## Calculated effective electron mass and mean nearest-neighbour distance of sheets that contain oxygen

Listed below are 14 sheets that contain oxygen together with their effective electron mass and mean nearest-neighbour distance. All values were calculated with r2SCAN+rVV10 using the unnamed code.

| crystal | form | electron mass (mₑ) | mean nearest-neighbour distance (Å) |
|---|---|---|---|
| ZnGeSn2O4 | single layer | 1.978 | 2.001 |
| NiIClO8 | single layer | 0.661 | 1.644 |
| MoO3 | 2 layers | 0.678 | 1.755 |
| MgMn2O8 | single layer | 5.168 | 1.627 |
| ZnSn2O3 | single layer | 0.568 | 2.099 |
| V2O5 | 2 layers | 2.241 | 1.684 |
| MgGeSn2O4 | single layer | 1.490 | 2.013 |
| WMoO6 | 3 layers | 0.558 | 1.767 |
| CrClO | 3 layers | 1.196 | 2.088 |
| ZnPb2O3 | single layer | 0.497 | 2.146 |
| W4S3O5 | single layer | 0.370 | 2.113 |
| ZnPbO2 | 2 layers | 0.387 | 2.079 |
| Tl2O | single layer | 0.133 | 2.523 |
| MgTiO3 | single layer | 1.947 | 1.908 |

Among the listed crystals, the mean nearest-neighbour distance is largest for Tl2O, at 2.523 Å, and smallest for MgMn2O8, at 1.627 Å. A tendency can be seen for the mean nearest-neighbour distance to be smaller in crystals whose effective electron mass is larger. This does not hold for every pair. ZnGeSn2O4 has a larger effective electron mass than NiIClO8 (1.978 mₑ against 0.661 mₑ), but a larger mean nearest-neighbour distance (2.001 Å against 1.644 Å).